Calculated values of volume per atom and density for crystals that contain titanium

For 9 crystals that contain titanium, the volume per atom and density were calculated with BLYP+D3(BJ) using VASP 6.6.1, and the results are given in the table. Unlike the other quantities, the mean atomic mass was not calculated but derived from the formula.

```
crystal            mean atomic mass (u)  volume per atom (Å³)  density (g/cm³)
TiB2 (P6/mmm)                     23.16                   8.2              4.7
TiH (rock salt)                   24.44                   8.4              4.8
TiO2 (P4_2/mnm)                   26.62                  10.5              4.2
TiO2 (I4_1/amd)                   26.62                  11.5              3.8
ZrTiN2 (P4/mmm)                   41.78                  10.7              6.5
Ti3Si (Fm-3m)                     42.92                  14.2              5.0
BaTiO3 (Cm)                       46.64                  13.2              5.9
TiTe (rock salt)                  87.73                  21.5              6.8
TiTe2 (CdI2 type)                101.02                  25.5              6.6
```

The highest density in the table is found for TiTe (6.8 g/cm³), and the lowest density for TiO2 (I4_1/amd) (3.8 g/cm³). In most cases, the density is higher where the mean atomic mass is higher. One deviation is seen for TiO2 (I4_1/amd) compared with TiB2: the mean atomic mass is higher for TiO2 (I4_1/amd) (26.62 u) than for TiB2 (23.16 u), whereas the density of TiO2 (I4_1/amd) (3.8 g/cm³) is lower than that of TiB2 (4.7 g/cm³). Although the atoms of TiO2 (I4_1/amd) are heavier, it is less dense than TiB2. This is explained by the room they take up, with a volume per atom of 11.5 Å³ against 8.2 Å³.